**Comparing films with (001) faces by surface energy, work function and density of states near the Fermi level**

Below are 9 films with (001) faces with their surface energy, work function and density of states near the Fermi level, as calculated in Quantum ESPRESSO 7.5 with PBE.

| crystal | crystal structure | film | surface energy (J/m²) | work function (eV) | DOS within 0.2 eV of the Fermi level (states/eV per atom) |
|---|---|---|---|---|---|
| Zr2HfN3(001) | Immm | 4.9 Å | 2.59 | 3.198 | 0.686 |
| WMo6(001) | C2/m | 15.7 Å | 3.11 | 3.829 | 0.785 |
| In2Ni3Sb2(001) | C2/m | 10.3 Å | 0.85 | 4.458 | 0.643 |
| AgAu4(001) | Immm | 7.4 Å | 0.89 | 4.991 | 0.291 |
| Fe(001) | bcc | 18.4 Å | 2.47 | 3.933 | 1.013 |
| PdTeSe(001) | C2/m | 5.8 Å | 0.33 | 4.649 | 0.461 |
| Mo(001) | bcc | 4.7 Å | 3.45 | 3.992 | 2.175 |
| MnB(001) | Pnma | 6.2 Å | 3.27 | 4.769 | 0.736 |
| ScZn2(001) | I4_1/amd | 17.7 Å | 0.90 | 3.498 | 0.742 |

Of all crystals in the table, Mo(001) has the highest surface energy (3.45 J/m²) and PdTeSe(001) the lowest surface energy (0.33 J/m²). There is a rough trend that the density of states near the Fermi level is higher where the surface energy is higher. MnB(001) and Fe(001) do not follow this. The surface energy of MnB(001) is higher (3.27 J/m² versus 2.47 J/m²), but its density of states near the Fermi level of 0.736 states/eV per atom is lower than the 1.013 states/eV per atom of Fe(001).